For 8 point defects in crystals that contain germanium, distance to the site's neighbours and change in volume per atom were calculated with GFN1-xTB, using tblite 0.8.0. The table gives the results.

| crystal | crystal structure | defect | mean distance to neighbours (Å) | change in volume (%) |
|---|---|---|---|---|
| Si2Ge5Sn | R3m | 12.5% Sb | 2.83 | -1.386 |
| Si2Ge3Sn | Cm | P-doped, cell of 36 atoms | 2.41 | -1.291 |
| Si3GeSn | R3m | P-doped, cell of 30 atoms | 2.52 | -0.342 |
| GeSn | wurtzite | 5.56% P | 2.61 | -0.207 |
| Ge3C | Cm | 3.7% Al | 2.07 | -0.146 |
| Si5Ge2Sn | P3m1 | Sb-doped, cell of 32 atoms | 2.65 | 0.450 |
| Ge | P6_3/mmc | 6.25% Al, +2.4% biaxial strain in the (0001) plane | 2.51 | 0.789 |
| Si3Ge4Sn | Cm | 16.7% Ga | 2.53 | 1.619 |

1.619 % for Si3Ge4Sn with 16.7% Ga is the largest change in volume per atom listed. The smallest is -1.386 %, for Si2Ge5Sn with 12.5% Sb. Here the distance to the site's neighbours varies without a clear connection to the change in volume per atom.